Here are 10 films with (110) faces. For each I give the electron affinity, minimum direct gap and ionisation energy as I calculated them at the PBE+D3(BJ) level with CP2K.

| crystal | crystal structure | film | electron affinity (eV) | minimum direct gap (eV) | ionisation energy (eV) |
|---|---|---|---|---|---|
| In2Si2O7(110) | C2/m | 15.4 Å | 5.3 | 2.285 | 7.38 |
| InAs(110) | zinc blende | 12.9 Å | 4.3 | 0.531 | 4.85 |
| InP(110) | zinc blende | 12.6 Å | 4.2 | 1.055 | 5.29 |
| Ga5As2P3(110) | – | 10 Å, As at the surface | 4.0 | 1.438 | 4.79 |
| Ge(110) | diamond | 16.1 Å, H-capped | 3.9 | 0.623 | 4.30 |
| ZnCdTe2(110) | – | 9 Å, Te at the surface | 3.2 | 1.645 | 4.86 |
| CuI(110) | zinc blende | 8.4 Å | 3.0 | 1.734 | 4.69 |
| SiC(110) | zinc blende | 6.2 Å, H-capped | 2.5 | 2.695 | 5.15 |
| RbKIBr(110) | P4/mmm | 7.1 Å | 1.7 | 4.136 | 5.80 |
| CaHF(110) | half-Heusler | 7.6 Å | 0.7 | 4.656 | 5.06 |

As far as I can see, minimum direct gap tends to drop as electron affinity rises in this set. Compare In2Si2O7(110) with Ge(110). The electron affinity of In2Si2O7(110) is 5.3 eV, that of Ge(110) 3.9 eV, but the minimum direct gap of In2Si2O7(110), 2.285 eV, is larger than that of Ge(110), 0.623 eV. In2Si2O7(110) comes out on top in electron affinity at 5.3 eV, while CaHF(110) sits at the bottom with 0.7 eV. Split by whether they contain indium, the crystals give mean electron affinities of 4.6 eV (those 3) and 2.7 eV (the rest).